Table of computed band gaps for crystals of space group Cm

This table gives calculated values of the band gaps for 8 crystals of space group Cm. The calculations used SCAN and were carried out in VASP. Prior to these calculations, the structures were relaxed with PBEsol. Of the quantities listed, the mean atomic mass alone is taken from the formula and not from the calculations.

| crystal | mean atomic mass (u) | band gap (eV) |
|---|---|---|
| Ta3NbS10 | 68 | 0.00 |
| Al2In3SbP4 | 64 | 0.60 |
| SiGe3 | 61 | 0.63 |
| Al5Co4Au | 57 | 0.00 |
| Ta2NbSbO10 | 53 | 2.66 |
| Ta2NbAsO10 | 49 | 2.70 |
| Ta2NbPO10 | 46 | 2.56 |
| Sc2Al3GaN6 | 27 | 2.00 |

In general, the mean atomic mass tends to be lower where the band gap is larger. A counterexample is provided by Ta2NbSbO10 and Sc2Al3GaN6. With a band gap of 2.66 eV, Ta2NbSbO10 exceeds the 2.00 eV of Sc2Al3GaN6 in this respect, yet its mean atomic mass is higher: 53 u, as opposed to 27 u for Sc2Al3GaN6. In the series Ta2NbPO10 2.56 eV, Ta2NbAsO10 2.70 eV, Ta2NbSbO10 2.66 eV, a single element is replaced by the next one down its group of the periodic table, but the band gap neither rises nor falls consistently.